## Volume per atom and band gap for a set of crystals that contain barium

In this exercise we work with 6 crystals that contain barium, whose volume per atom and band gap were computed at the PBE level in Quantum ESPRESSO 7.5. Unlike the other columns, the mean atomic mass comes from the chemical formula, not from the calculations.

| crystal | structure | volume per atom (Å³) | mean atomic mass (u) | band gap (eV) |
|---|---|---|---|---|
| BaAsP | P6/mmm | 27.034 | 81.08 | 0.00 |
| Ba2HfTiO6 | P4mm | 14.158 | 59.70 | 2.47 |
| BaCoSeO | Cmcm | 20.811 | 72.81 | 0.00 |
| BaHfAl2O6 | R32 | 11.185 | 46.58 | 3.22 |
| Ba3SrO4 | Pm-3m | 20.852 | 70.45 | 2.19 |
| Ba2CaWO6 | I4/m | 15.147 | 59.46 | 2.94 |

If the rows are compared pairwise, the one with the higher mean atomic mass usually has the smaller band gap.